Maximum atomic spin moment and change in volume per atom of point defects in crystals that contain iron

This table holds maximum atomic spin moment and change in volume per atom for 15 point defects in crystals that contain iron. The calculations used PBE as implemented in VASP.

| crystal | crystal structure | defect | max. spin moment of an atom (μB) | change in volume (%) |
|---|---|---|---|---|
| FeNiB2 | Amm2 | Al-doped, cell of 24 atoms | 1.2 | 1.5 |
| LiFeAs | P4/nmm | Sn-doped, cell of 24 atoms | 1.7 | 1.7 |
| Ga2FeNi5N2 | I4/mmm | 20% In | 1.9 | 14.2 |
| LuFe2 | cubic Laves | 6.25% Cu | 2.0 | 1.5 |
| Fe2TeSe | P-6m2 | Cl-doped, cell of 32 atoms | 2.4 | 0.9 |
| Fe | I4/mmm | 6.25% Ni, +3% biaxial strain in the (001) plane | 2.5 | 1.0 |
| SrFeO2 | P4/mmm | 25% P | 2.5 | 27.3 |
| FeNi4Ru3 | R-3m | 25% Co | 2.6 | 0.2 |
| Fe2CoNi | P4/mmm | 25% Cu | 2.7 | 0.6 |
| FeCo3Ni3Pt | P4mm | 16.7% Cu, −1.5% biaxial strain in the (001) plane | 2.7 | 0.2 |
| FeCo2Si | Heusler | Al-doped, cell of 32 atoms | 2.8 | 0.6 |
| MnFe2Co2Ni7 | Pmmm | 14.3% Cu | 3.3 | 0.8 |
| MnFeNi2 | P4/mmm | 6.25% Cu | 3.4 | 0.2 |
| Ba2TaFeO6 | P4/mmm | 4.17% N | 3.6 | 0.1 |
| InFeO3 | R32 | Co-doped, cell of 40 atoms | 3.8 | -0.3 |

SrFeO2 with 25% P has the largest change in volume per atom, at 27.3 %. Co-doped InFeO3 has the smallest change in volume per atom, at -0.3 %. In most cases, the crystal with the larger change in volume per atom has the smaller maximum atomic spin moment.

MnFe2Co2Ni7 with 14.3% Cu is an exception. Its change in volume per atom is larger than that of FeNi4Ru3 with 25% Co (0.8 % against 0.2 %), but its maximum atomic spin moment is larger (3.3 μB against 2.6 μB). The mean change in volume per atom is 9.0 % for the 3 crystals that contain oxygen and 1.9 % for the rest.